We calculated the ionisation energy, electron affinity and band gap of 8 films that contain lithium with PBE+D3(BJ). The runs were done in VASP. The table shows the results. Before these calculations, the structures were relaxed with PBEsol.

| crystal | crystal structure | film | ionisation energy (eV) | electron affinity (eV) | band gap (eV) |
|---|---|---|---|---|---|
| KNaLi2Te2(110) | Pmma | 4.6 Å | 3.931 | 1.8 | 2.088 |
| Na3LiS4(11-20) | P-6m2 | 8.6 Å | 4.141 | 2.8 | 1.350 |
| NaLiAl2Se4(110) | C222_1 | 13.2 Å | 5.461 | 3.0 | 2.445 |
| Li2AlGaO4(010) | C2/m | 7.1 Å | 5.782 | 3.1 | 2.685 |
| LiC(010) | Immm | 12.1 Å | 6.209 | 3.5 | 2.706 |
| Li2SnN2(11-20) | P-3m1 | 8.1 Å | 4.269 | 3.6 | 0.668 |
| Li3SbO4(100) | I4/mmm | 10.4 Å | 5.764 | 4.0 | 1.778 |
| LiCuS2(100) | Pnnm | 11.7 Å | 5.851 | 5.2 | 0.646 |

The electron affinity ranges from 1.8 eV for KNaLi2Te2(110) to 5.2 eV for LiCuS2(100). The ionisation energy and the electron affinity tend to rise together. A higher ionisation energy mostly goes with a larger electron affinity. The tendency does not hold for Li2AlGaO4(010) and Li2SnN2(11-20). The ionisation energy of Li2AlGaO4(010) is higher (5.782 eV, against 4.269 eV for Li2SnN2(11-20)). Its electron affinity is smaller (3.1 eV, against 3.6 eV). The ionisation energy of Li2AlGaO4(010) is 5.782 eV, that of LiCuS2(100) is 5.851 eV. These are almost equal. The electron affinity, however, is 3.1 eV for Li2AlGaO4(010) and 5.2 eV for LiCuS2(100). Split the table into the 3 crystals that contain sodium and the rest. The mean electron affinity is 2.5 eV for the first group and 3.9 eV for the second.